### Crystals that contain selenium: mean nearest-neighbour distance, elastic constant C11 and elastic constant C13

For 16 crystals that contain selenium, the table gives the mean nearest-neighbour distance, elastic constant C11 and elastic constant C13 as calculated with PET-OMat-S in UPET 0.3.1.

<table>
<tr><th>crystal</th><th>structure</th><th>mean nearest-neighbour distance (Å)</th><th>C11 (GPa)</th><th>C13 (GPa)</th></tr>
<tr><td>WSeO2</td><td>P4/mmm</td><td>2.0732</td><td>473</td><td>19.88</td></tr>
<tr><td>Zn3BeSeS3</td><td>P3m1</td><td>2.3085</td><td>112</td><td>36.65</td></tr>
<tr><td>Co3Sn2SeS</td><td>R3m</td><td>2.3297</td><td>168</td><td>58.84</td></tr>
<tr><td>NbCu3Se3S</td><td>R3m</td><td>2.3802</td><td>66</td><td>23.30</td></tr>
<tr><td>Zn4BeSe5</td><td>I-4m2</td><td>2.4221</td><td>105</td><td>46.21</td></tr>
<tr><td>Zn4CdSe3S2</td><td>I-4m2</td><td>2.4438</td><td>98</td><td>46.87</td></tr>
<tr><td>Mg2AlCuSe4</td><td>I-42m</td><td>2.4702</td><td>72</td><td>44.27</td></tr>
<tr><td>Zn8Te3Se4S</td><td>P3m1</td><td>2.5071</td><td>83</td><td>28.52</td></tr>
<tr><td>Zn2TeSe</td><td>R3m</td><td>2.5362</td><td>84</td><td>26.76</td></tr>
<tr><td>Cd2Hg6Se3S5</td><td>P3m1</td><td>2.6178</td><td>69</td><td>31.11</td></tr>
<tr><td>NaLiSe2</td><td>P6_3/mmc</td><td>2.6705</td><td>38</td><td>11.09</td></tr>
<tr><td>Zn4Cd4Te7Se</td><td>P3m1</td><td>2.6760</td><td>61</td><td>22.52</td></tr>
<tr><td>MgCd2Te2Se</td><td>P3m1</td><td>2.7359</td><td>59</td><td>23.45</td></tr>
<tr><td>CuSnTeSe</td><td>R3m</td><td>2.7767</td><td>78</td><td>46.04</td></tr>
<tr><td>LuTlSe2</td><td>R-3m</td><td>2.9598</td><td>74</td><td>26.20</td></tr>
<tr><td>CdPbTeSe</td><td>R3m</td><td>3.0075</td><td>69</td><td>34.69</td></tr>
</table>

CdPbTeSe has the largest mean nearest-neighbour distance in the table (3.0075 Å), and WSeO2 has the smallest mean nearest-neighbour distance (2.0732 Å). A larger mean nearest-neighbour distance largely goes together with a lower elastic constant C11, though not for every pair of crystals. Compared with NbCu3Se3S, Zn2TeSe has a larger mean nearest-neighbour distance (2.5362 Å against 2.3802 Å) but a higher elastic constant C11 (84 GPa against 66 GPa), contrary to the trend.